The values below are outward shift of the neighbours and defect formation energy of 9 point defects in crystals that contain copper, computed with PET-OMat-S as implemented in UPET 0.3.1.

| crystal | crystal structure | defect | mean outward shift of neighbours (Å) | defect formation energy (eV) |
|---|---|---|---|---|
| Cu3PS4 | Pmn2_1 | Cu-on-P antisite, cell of 32 atoms | 0.13 | 1.15 |
| MnAlCu2 | Heusler | Cu vacancy, cell of 31 atoms | -0.07 | 0.93 |
| AlNiCu | P3m1 | Ni-on-Cu antisite, cell of 27 atoms | -0.01 | -0.30 |
| CuSn | NiAs type | Cu vacancy, cell of 31 atoms | -0.05 | 0.50 |
| Al3Cu | P-3m1 | Cu vacancy, cell of 35 atoms | -0.01 | 0.58 |
| CoCuSi4 | R-3m | Cu-on-Si antisite (10-fold site), cell of 24 atoms | -0.02 | 0.13 |
| ZnCuSe2 | R3m | Se-on-Cu antisite, cell of 28 atoms | 0.21 | 0.72 |
| NiCuAgSn | P2_1/m | Sn vacancy, cell of 31 atoms | -0.29 | 1.01 |
| CoNiCu4 | R-3m | Ni-on-Co antisite, cell of 24 atoms | 0.00 | -0.66 |

The data give no sign of a clear connection between defect formation energy and outward shift of the neighbours. The 3 crystals that contain nickel have a mean defect formation energy of 0.02 eV, the others a mean of 0.67 eV. The defect formation energy ranges from -0.66 eV for the Ni-on-Co antisite in CoNiCu4 to 1.15 eV for the Cu-on-P antisite in Cu3PS4.

Each defect is neutral, and its energy is defined by exchange of atoms with the pure elements.